Results for single layers: band gap, electron affinity and ionisation energy

For 7 single layers, the band gap, electron affinity and ionisation energy were calculated with WC using GPAW, and the results are collected in the table below. The crystal structures were relaxed beforehand with r2SCAN.

<table>
<tr><th>crystal</th><th>band gap (eV)</th><th>electron affinity (eV)</th><th>ionisation energy (eV)</th></tr>
<tr><td>ZrHfS4</td><td>1.062</td><td>5.38</td><td>6.4</td></tr>
<tr><td>PbBr2</td><td>2.625</td><td>4.34</td><td>7.0</td></tr>
<tr><td>ZrHfSe4</td><td>0.428</td><td>5.17</td><td>5.6</td></tr>
<tr><td>Bi2Te3</td><td>0.977</td><td>4.32</td><td>5.3</td></tr>
<tr><td>CdPb2Br6</td><td>2.913</td><td>3.97</td><td>6.9</td></tr>
<tr><td>AlTe</td><td>1.874</td><td>3.21</td><td>5.1</td></tr>
<tr><td>ZrHfO4</td><td>4.290</td><td>3.76</td><td>8.1</td></tr>
</table>

The ionisation energy ranges from 5.1 eV for AlTe to 8.1 eV for ZrHfO4. Crystals with a larger band gap generally have a higher ionisation energy as well, although the trend is not without exceptions. AlTe and ZrHfSe4 go against this tendency. AlTe has the larger band gap (1.874 eV against 0.428 eV), yet its ionisation energy is lower (5.1 eV against 5.6 eV).